Computed densities of states near the Fermi level across crystals that contain cobalt

Calculations with the unnamed code at the r2SCAN+rVV10 level have now been completed for 11 crystals that contain cobalt, and the table gives their densities of states near the Fermi level. These results rest on structures relaxed earlier with r2SCAN. As for the mean atomic mass, it is given by the formula rather than computed.

```
crystal    structure  mean atomic mass (u)  DOS within 0.2 eV of the Fermi level (states/eV per atom)
CoW7            C2/m                 168.2                                                        0.5
Ta8Co         I4/mmm                 167.4                                                        0.9
TaCoCu          Imma                 101.1                                                        1.2
CoIrSiGe        P2_1                  88.0                                                        0.3
HfCoNiSi2       C2/m                  70.5                                                        0.6
FeCo4Ni4      I4/mmm                  58.5                                                        1.0
AlCo2          P-3m1                  48.3                                                        0.5
Al5Co4Ru      P4/mmm                  47.2                                                        0.3
Al2CoNi         P2_1                  42.9                                                        0.7
Co2NiSi6      I4/mmm                  38.3                                                        0.2
ZrCoF6         Fm-3m                  33.0                                                        1.0
```

Ranked by density of states near the Fermi level, TaCoCu stands at the top with 1.2 states/eV per atom and Co2NiSi6 at the bottom with 0.2 states/eV per atom. Here, density of states near the Fermi level seems unrelated to mean atomic mass.